# Maximum gap near the Fermi level, defect formation energy and maximum atomic spin moment for a set of sodium vacancies

Calculations with PBEsol in Quantum ESPRESSO were carried out for 10 sodium vacancies, and the resulting maximum gap near the Fermi level, defect formation energy and maximum atomic spin moment are collected in the table.

```
crystal     crystal structure                                                                 defect  max. gap near the Fermi level (eV)  defect formation energy (eV)  max. spin moment of an atom (μB)
NaMnO2                    P-1                                           Na vacancy, cell of 23 atoms                                 0.6                          1.61                             3.046
NaCrSe2                  R-3m                                           Na vacancy, cell of 27 atoms                                 0.7                          1.93                             2.793
NaRhO2                   R-3m                                           Na vacancy, cell of 27 atoms                                 1.2                          1.97                             0.080
Na3CuO2                  Ibam                            Na vacancy (11-fold site), cell of 23 atoms                                 1.3                          1.38                             0.243
NaMnCl3                   R-3                                           Na vacancy, cell of 29 atoms                                 1.7                          3.05                             4.274
Na3SbO3                 I-43m                                           Na vacancy, cell of 27 atoms                                 2.6                          3.21                             0.077
NaLiTaNbO6                 R3                                           Na vacancy, cell of 39 atoms                                 3.0                          4.49                             0.072
NaH                    I4/mmm  Na vacancy, +0.5% biaxial strain in the (001) plane, cell of 31 atoms                                 3.5                          2.62                             0.073
NaNbO3                    R-3                                           Na vacancy, cell of 39 atoms                                 4.0                          5.13                             0.092
Na6ICl5                  Cmmm                             Na vacancy (site 1 of 4), cell of 23 atoms                                 4.4                          3.98                             0.215
```

The largest maximum gap near the Fermi level in the table is found for the Na vacancy in Na6ICl5 (4.4 eV), and the smallest maximum gap near the Fermi level for the Na vacancy in NaMnO2 (0.6 eV). Where a crystal has a larger maximum gap near the Fermi level than another, its defect formation energy is in most cases higher as well. An exception is found for the Na vacancy in Na3CuO2 and the Na vacancy in NaCrSe2: the Na vacancy in Na3CuO2 has the larger maximum gap near the Fermi level of the two (1.3 eV against 0.7 eV), yet its defect formation energy is lower (1.38 eV against 1.93 eV). Likewise, for the Na vacancy in NaH and the Na vacancy in Na3SbO3 the maximum gap near the Fermi level is larger for the Na vacancy in NaH (3.5 eV against 2.6 eV), while the defect formation energy of the Na vacancy in NaH is lower (2.62 eV against 3.21 eV).

The defects are neutral, and their energies refer to atoms exchanged with the pure elements.